**Computed net spin moments per atom for a set of crystals of space group P-6m2**

The table lists the net spin moments per atom of 6 crystals of space group P-6m2, calculated with SCAN in GPAW 26.7.0. The geometries used here were taken from earlier relaxations with PBE. The mean atomic mass column was determined from the composition alone and did not depend on the calculations.

```
crystal     mean atomic mass (u)  net moment per atom (μB)
Mn2TeS                     67.38                       0.0
Mn2TeSe                    79.11                       0.0
CoBC                       27.25                       0.6
V2SeS                      53.23                       1.3
Fe2PI                      67.39                       1.3
Mn3GaFe3Bi                 76.38                       1.9
```

No clear relation between the net spin moment per atom and the mean atomic mass was found in this table.